### Mean nearest-neighbour distance, surface energy and ionisation energy of films with (100) faces

This table holds calculated mean nearest-neighbour distance, surface energy and ionisation energy for 16 films with (100) faces. The method is PBEsol, the program VASP.

```
crystal         crystal structure    film  mean nearest-neighbour distance (Å)  surface energy (J/m²)  ionisation energy (eV)
Y2Sc3N5(100)                 C2/m   9.5 Å                               2.1370                   2.85                    3.11
Sc5InN6(100)                 C2/m  14.3 Å                               2.1630                   2.84                    3.48
LaZnSbO(100)               P4/nmm   4.2 Å                               2.4119                   0.68                    3.57
CuBiSeO(100)               P4/nmm   7.8 Å                               2.2714                   0.52                    4.24
Al3Ga2Sb5(100)               Imm2   8.7 Å                               2.6489                   0.61                    4.74
CoSbS(100)                 Pmn2_1   3.6 Å                               2.2384                   0.90                    4.82
In2CuPS2(100)               I-4m2   8.0 Å                               2.3790                   0.56                    4.84
CdPbS2(100)                Pmn2_1   3.9 Å                               2.5497                   0.26                    5.23
Al2InAsP2(100)               Imm2   4.0 Å                               2.3565                   0.67                    5.69
MgSiO3(100)                  Pnma   4.9 Å                               1.7680                   1.32                    5.99
HfTiO4(100)                  C2/m  10.1 Å                               1.9393                   1.07                    6.00
In2O3(100)                   C2/m   5.8 Å                               2.0907                   0.84                    6.39
GeSnO4(100)                Pmn2_1   4.6 Å                               1.8163                   1.89                    6.78
ZrO2(100)                  Pca2_1   7.9 Å                               2.0209                   1.36                    7.34
HfO2(100)                  rutile   9.6 Å                               1.9946                   1.41                    7.73
SiO2(100)                  rutile  12.6 Å                               1.7471                   1.33                    8.58
```

Crystals with a larger mean nearest-neighbour distance mostly have a lower surface energy. Against this tendency, Y2Sc3N5(100) has a larger mean nearest-neighbour distance than MgSiO3(100) (2.1370 Å against 1.7680 Å) and yet a higher surface energy (2.85 J/m² against 1.32 J/m²). Sc5InN6(100) is a further exception: its mean nearest-neighbour distance is larger than that of HfTiO4(100) (2.1630 Å against 1.9393 Å), yet its surface energy is higher (2.84 J/m² against 1.07 J/m²). Averaged over the 3 crystals that contain sulfur, the surface energy is 0.57 J/m², against 1.34 J/m² for the others. The surface energy ranges from 0.26 J/m² for CdPbS2(100) to 2.85 J/m² for Y2Sc3N5(100).